This table gives calculated mean nearest-neighbour distance and elastic constant C33 for 18 crystals that contain silicon. The method is LDA, and the calculations were done in CP2K 2026.2.

<table>
<tr><th>crystal</th><th>structure</th><th>mean nearest-neighbour distance (Å)</th><th>C33 (GPa)</th></tr>
<tr><td>SiSnSb2</td><td>R3m</td><td>2.63</td><td>21.3</td></tr>
<tr><td>SiSeS</td><td>P3m1</td><td>2.36</td><td>33.3</td></tr>
<tr><td>SiGeS4</td><td>P-4m2</td><td>2.18</td><td>35.4</td></tr>
<tr><td>SiGeSn2</td><td>P-4m2</td><td>2.58</td><td>101.1</td></tr>
<tr><td>ZnGa2SiAs4</td><td>I-42m</td><td>2.38</td><td>117.4</td></tr>
<tr><td>Si5Ge3Sn2</td><td>R3m</td><td>2.41</td><td>145.2</td></tr>
<tr><td>SiSn</td><td>wurtzite</td><td>2.56</td><td>150.2</td></tr>
<tr><td>Si7Sn3</td><td>R3m</td><td>2.43</td><td>161.9</td></tr>
<tr><td>Si3Ge2Sn</td><td>P3m1</td><td>2.40</td><td>167.2</td></tr>
<tr><td>Si2SnC</td><td>I-42d</td><td>2.09</td><td>178.4</td></tr>
<tr><td>Si6SnC</td><td>R3m</td><td>2.14</td><td>197.7</td></tr>
<tr><td>SiGe</td><td>wurtzite</td><td>2.37</td><td>205.1</td></tr>
<tr><td>Si2GeC</td><td>P-4m2</td><td>2.05</td><td>243.1</td></tr>
<tr><td>VCo2Si2</td><td>I4/mmm</td><td>2.28</td><td>377.3</td></tr>
<tr><td>ZnSiN2</td><td>P3m1</td><td>1.77</td><td>435.6</td></tr>
<tr><td>SiSnC2</td><td>P3m1</td><td>1.95</td><td>448.2</td></tr>
<tr><td>SiC</td><td>P-6m2</td><td>1.74</td><td>559.6</td></tr>
<tr><td>SiC</td><td>wurtzite</td><td>1.87</td><td>577.3</td></tr>
</table>

There is a broad trend in the table. A higher elastic constant C33 tends to go with a smaller mean nearest-neighbour distance, though not in every case. SiSn and SiSeS go against this. Although SiSn has the higher elastic constant C33 of the two (150.2 GPa and 33.3 GPa), its mean nearest-neighbour distance of 2.56 Å is larger than the 2.36 Å of SiSeS. Si7Sn3 and SiGeS4 also go against the tendency. Si7Sn3 has the higher elastic constant C33 (161.9 GPa against 35.4 GPa), yet its mean nearest-neighbour distance is larger than that of SiGeS4: 2.43 Å against 2.18 Å. Among these crystals, SiC (wurtzite) has the highest elastic constant C33 (577.3 GPa) and SiSnSb2 the lowest elastic constant C33 (21.3 GPa).